The following table gathers 8 elemental crystals. For each of them, the density, mean nearest-neighbour distance and maximum zone-centre phonon frequency without LO shift were obtained by calculation with AM05 in SIESTA 5.4.2.

| crystal | structure | density (g/cm³) | mean nearest-neighbour distance (Å) | max. phonon at Γ, no LO shift (cm⁻¹) |
|---|---|---|---|---|
| Si | diamond | 2.3 | 2.3604 | 519.31 |
| Ge | P6_3/mmc | 5.1 | 2.4775 | 300.60 |
| Cu | P6_3/mmc | 9.5 | 2.5069 | 281.97 |
| Rh | P6_3/mmc | 12.6 | 2.6739 | 255.46 |
| Y | hcp | 4.7 | 3.5011 | 152.94 |
| Te | P3_221 | 6.4 | 2.9412 | 129.75 |
| Lu | hcp | 10.5 | 3.3410 | 124.29 |
| Tl | hcp | 11.5 | 3.4069 | 85.91 |

Of all the crystals in the table, Y has the largest mean nearest-neighbour distance, 3.5011 Å, and Si the smallest, 2.3604 Å. The maximum zone-centre phonon frequency without LO shift tends to run against the mean nearest-neighbour distance. Crystals whose mean nearest-neighbour distance is larger mostly show a lower maximum zone-centre phonon frequency without LO shift, though not in every case. One departure from the rule is found in Y, whose mean nearest-neighbour distance of 3.5011 Å is larger than the 3.3410 Å of Lu, while its maximum zone-centre phonon frequency without LO shift of 152.94 cm⁻¹ is higher than the 124.29 cm⁻¹ of Lu.